Calculated values of Poisson's ratios across crystals that contain sulfur

Using MACE-MPA-0+D3(BJ) as implemented in MACE, we computed the Poisson's ratios of 17 crystals that contain sulfur. The table below summarizes these values. The mean atomic mass listed here is fixed by the formula and is therefore not an outcome of the calculations.

| crystal | structure | Poisson's ratio | mean atomic mass (u) |
|---|---|---|---|
| Si3GeS8 | I-42m | 0.2600 | 34.45 |
| Bi5SbTe8S | Cm | 0.2979 | 147.97 |
| Sn4TeSeS6 | R3m | 0.2634 | 72.81 |
| W2Mo2SeS7 | P3m1 | 0.2546 | 71.91 |
| GaInSeS | P-6m2 | 0.2623 | 73.89 |
| Y4Cu4Se3SO4 | I4mm | 0.3050 | 58.92 |
| Al2Ag2SeS3 | C2 | 0.3971 | 55.61 |
| In2CdSeS3 | P1 | 0.2909 | 73.89 |
| ZrSnS4 | P2/m | 0.2792 | 56.36 |
| Y4S5O | Cm | 0.3530 | 53.19 |
| NaLiY2S4 | P1 | 0.2332 | 42.00 |
| Ge2SnS2O4 | P1 | 0.2915 | 43.57 |
| Ga4Te2SeS | Cm | 0.2627 | 80.64 |
| Hf2Sn2Se3S5 | Cm | 0.2514 | 82.63 |
| WMoSe2S2 | P3m1 | 0.2418 | 83.64 |
| Sb8SeS11 | Pm | 0.2836 | 70.29 |
| In4SeS3 | P-6m2 | 0.2549 | 79.30 |

Among these crystals, Al2Ag2SeS3 has the highest Poisson's ratio at 0.3971, while NaLiY2S4 has the lowest at 0.2332. Sorting the crystals by mean atomic mass brings no visible order to their Poisson's ratio. For the 3 crystals that contain oxygen, the mean Poisson's ratio comes to 0.3165, against 0.2738 for all others.